Films with (001) faces: electron affinity and band gap

Using VASP with LAK, the electron affinity and band gap of 7 films with (001) faces were calculated, and they are listed in the following table. The crystal structures had been relaxed with PBE before these calculations.

```
crystal      crystal structure              film  electron affinity (eV)  band gap (eV)
SnO2(001)             I4_1/amd            15.6 Å                     6.3            0.4
Ge(001)                diamond  17.3 Å, H-capped                     3.6            1.1
CdSnO3(001)               Pnma            11.1 Å                     5.8            1.2
GeO2(001)             P4_12_12             7.3 Å                     5.9            2.6
Si(001)                diamond   4.1 Å, H-capped                     3.2            2.8
LuNbO4(001)               P2_1            16.0 Å                     1.2            2.9
KBr(001)             rock salt             6.7 Å                     1.4            5.0
```

The band gap of KBr(001), 5.0 eV, is the largest value in the table, and that of SnO2(001), 0.4 eV, is the smallest. Crystals with a larger electron affinity mostly have a smaller band gap. The tendency does not hold for GeO2(001) and Ge(001). Although the electron affinity of GeO2(001) is larger (5.9 eV against 3.6 eV), its band gap is larger (2.6 eV against 1.1 eV).